For 6 films with (11-20) faces the table gives electron affinity, ionisation energy and band gap. The numbers were calculated with PBE+D3, run in CP2K. The crystal structures were relaxed beforehand with PBEsol, a different method from the one used here.

```
crystal          crystal structure             film  electron affinity (eV)  ionisation energy (eV)  band gap (eV)
InAlN2(11-20)                 P3m1            8.3 Å                    4.24                    5.31           1.06
Hg2SeS(11-20)                 P3m1            6.4 Å                    4.37                    5.66           1.28
Mg2ZnS3(11-20)               P-3m1            7.3 Å                    3.69                    5.33           1.64
Mg2ZnO3(11-20)               P-3m1            9.0 Å                    3.34                    4.69           1.35
AlGa2As3(11-20)               P3m1            6.0 Å                    4.90                    5.13           0.23
Ge3Sn(11-20)                   R3m  8.3 Å, H-capped                    3.74                    4.54           0.80
```

The largest electron affinity belongs to AlGa2As3(11-20), at 4.90 eV, and the smallest electron affinity to Mg2ZnO3(11-20), at 3.34 eV. Crystals with a larger electron affinity tend to have a smaller band gap, though not in every case. Take Hg2SeS(11-20) and Ge3Sn(11-20): the electron affinity is larger for Hg2SeS(11-20) (4.37 eV against 3.74 eV), but the band gap is larger (1.28 eV against 0.80 eV). Mg2ZnS3(11-20) and Ge3Sn(11-20) have nearly the same electron affinity, 3.69 eV and 3.74 eV, but clearly different band gaps, 1.64 eV and 0.80 eV.